We run PBEsol calculations in VASP 6.6.1 on 11 films that contain aluminium and collect their ionisation energy, electron affinity and minimum direct gap in the table below.

\begin{tabular}{lrrrrr}
\hline
crystal & crystal structure & film & ionisation energy (eV) & electron affinity (eV) & minimum direct gap (eV) \\
\hline
ScAlN2(110) & P4/mmm & 17.2 Å & 3.65 & 2.7 & 1.0 \\
SrAlGaSe4(101) & P4/nbm & 9.6 Å & 5.70 & 3.8 & 1.9 \\
Al3In2As5(100) & I-4m2 & 8.3 Å & 5.14 & 4.2 & 1.3 \\
AlGaPN(010) & Cm & 8.7 Å & 4.83 & 4.0 & 0.8 \\
AlGaO3(100) & C2/m & 11.7 Å & 6.83 & 3.7 & 3.1 \\
Al6Sb3AsP2(010) & Cm & 12.4 Å & 4.93 & 4.4 & 1.1 \\
GaAlP2(11-20) & R3m & 9.6 Å & 5.53 & 4.6 & 1.4 \\
Al2Ga2In2Sb3As3(10-10) & – & 7 Å, Sb at the surface & 4.06 & 3.9 & 0.1 \\
Al5As3P2(11-20) & R3m & 5.9 Å & 5.44 & 5.2 & 0.3 \\
AlGa4N5(10-10) & – & 14 Å, Al at the surface & 5.50 & 3.8 & 1.8 \\
AlGaInP3(110) & C222\_1 & 5.3 Å & 4.54 & 3.5 & 1.1 \\
\hline
\end{tabular}

When the ionisation energy goes up, the minimum direct gap mostly goes up with it. Take Al5As3P2(11-20) and AlGaInP3(110). The ionisation energy of Al5As3P2(11-20) is higher, 5.44 eV against 4.54 eV, but its minimum direct gap, 0.3 eV, is smaller than that of AlGaInP3(110), 1.1 eV. AlGaO3(100) has the largest minimum direct gap in the table, 3.1 eV, and Al2Ga2In2Sb3As3(10-10) has the smallest, 0.1 eV. For Al5As3P2(11-20) we find an ionisation energy of 5.44 eV and a minimum direct gap of 0.3 eV. For AlGa4N5(10-10) the ionisation energy is about the same, 5.50 eV, but the minimum direct gap is clearly different, 1.8 eV. We get a mean minimum direct gap of 0.7 eV for the 4 crystals that contain arsenic and 1.6 eV for all the others.